Calculated distance to the site's neighbours, change in volume per atom and substitution energy of lead-doped crystals that contain gallium

Here the distance to the site's neighbours, change in volume per atom and substitution energy of 16 lead-doped crystals that contain gallium are shown. Each value was calculated in VASP, with PBEsol as the method.

```
crystal      crystal structure                                                                 defect  mean distance to neighbours (Å)  change in volume (%)  substitution energy (eV)
Ga4SnO8                   C2/m                                             Pb-doped, cell of 26 atoms                             2.14                 4.180                      3.95
AlGaCu2O4                P-3m1                                             Pb-doped, cell of 32 atoms                             2.21                 5.987                      5.08
AlGa2N3                 Cmc2_1                                             Pb-doped, cell of 24 atoms                             2.22                 5.786                      6.33
ZnGa4CdO8                F-43m                                             Pb-doped, cell of 28 atoms                             2.27                 4.677                      3.72
ScGaIn2O6                   R3                                             Pb-doped, cell of 40 atoms                             2.28                 3.280                      3.31
YScGaN3                   P3m1                                             Pb-doped, cell of 24 atoms                             2.30                 3.334                      3.13
ScZnGaO4                   R3m                                             Pb-doped, cell of 28 atoms                             2.32                 3.153                      7.32
AlGaIn2O6                P-6m2                                             Pb-doped, cell of 30 atoms                             2.32                 2.074                      2.53
GaInAsN                   P3m1                                             Pb-doped, cell of 36 atoms                             2.48                 1.465                      1.09
ThGa2                   P6/mmm  Pb-doped, −0.75% biaxial strain in the (0001) plane, cell of 24 atoms                             2.58                 1.069                      1.84
GaIn3P4                  P-43m                                             Pb-doped, cell of 32 atoms                             2.69                 2.899                      1.72
GaInCu2Se4                 I-4                                             Pb-doped, cell of 32 atoms                             2.87                 5.101                      1.49
Al2Ga3Sb5                  R3m                                             Pb-doped, cell of 30 atoms                             2.92                 2.719                      1.11
AlGa2In2Sb5               Imm2                                             Pb-doped, cell of 30 atoms                             2.94                 2.531                      0.98
Al6Ga                     R-3m                                             Pb-doped, cell of 28 atoms                             2.96                 3.774                      1.48
GaAgTe2                  I-42d                                             Pb-doped, cell of 32 atoms                             3.07                 3.646                      1.18
```

For Pb-doped GaAgTe2, the distance to the site's neighbours is largest in the table, at 3.07 Å. For Pb-doped Ga4SnO8, it is smallest, at 2.14 Å. In general, the distance to the site's neighbours tends to be smaller where the substitution energy is higher. This is a tendency, not a strict rule.

The trend does not hold everywhere. Compared with Pb-doped ZnGa4CdO8, Pb-doped ScZnGaO4 has a higher substitution energy (7.32 eV against 3.72 eV), but its distance to the site's neighbours is larger (2.32 Å against 2.27 Å). A second case of this kind is given by Pb-doped GaInCu2Se4 and Pb-doped GaInAsN. The substitution energy is 1.49 eV for Pb-doped GaInCu2Se4 and 1.09 eV for Pb-doped GaInAsN, so it is higher for Pb-doped GaInCu2Se4. The distance to the site's neighbours, however, is 2.87 Å for Pb-doped GaInCu2Se4 and 2.48 Å for Pb-doped GaInAsN, which means that it is larger for Pb-doped GaInCu2Se4. A mean distance to the site's neighbours of 2.26 Å is found for the 6 crystals that contain oxygen, and one of 2.70 Å for all the others. Only neutral defects are treated, and each energy is given relative to the pure elements with which atoms are exchanged.